Table entries give the mean nearest-neighbour distance and c-axis product of resistivity and mean free path for 12 crystals that contain tungsten. These values come from r2SCAN calculations carried out in the unnamed plane-wave code. Mean atomic masses are taken from the formula of each crystal.

| crystal | structure | mean nearest-neighbour distance (Å) | mean atomic mass (u) | c-axis product of resistivity and mean free path (×10⁻¹⁶ Ω m²) |
|---|---|---|---|---|
| TaW | P4/nmm | 2.771 | 182 | 8.0 |
| TaW | P4/mmm | 2.783 | 182 | 10.7 |
| VW2 | I4/mmm | 2.676 | 140 | 8.7 |
| CuW | P4/mmm | 2.649 | 124 | 9.2 |
| TiCuIrW | P4mm | 2.613 | 122 | 20.8 |
| WMoGe | P3m1 | 2.688 | 117 | 18.4 |
| ZrWGe2 | P-6m2 | 2.571 | 105 | 11.3 |
| ZrWSi | P3m1 | 2.539 | 101 | 28.6 |
| RuWN | R3m | 2.149 | 100 | 20.1 |
| Ti2InW | P4/mmm | 2.780 | 99 | 14.4 |
| WMoC | I-4m2 | 2.080 | 97 | 12.9 |
| TiAlWMo | P4mm | 2.717 | 89 | 39.0 |

Where the mean atomic mass is higher, the c-axis product of resistivity and mean free path is mostly smaller. The tendency does not hold for TiCuIrW and WMoC: TiCuIrW has the higher mean atomic mass, 122 u against 97 u, but a larger c-axis product of resistivity and mean free path, 20.8 ×10⁻¹⁶ Ω m² against 12.9 ×10⁻¹⁶ Ω m². Among the 3 entries that contain titanium, the mean c-axis product of resistivity and mean free path is 24.7 ×10⁻¹⁶ Ω m². Among the other entries, it is 14.2 ×10⁻¹⁶ Ω m². The c-axis product of resistivity and mean free path ranges from 8.0 ×10⁻¹⁶ Ω m² for TaW (P4/nmm) to 39.0 ×10⁻¹⁶ Ω m² for TiAlWMo.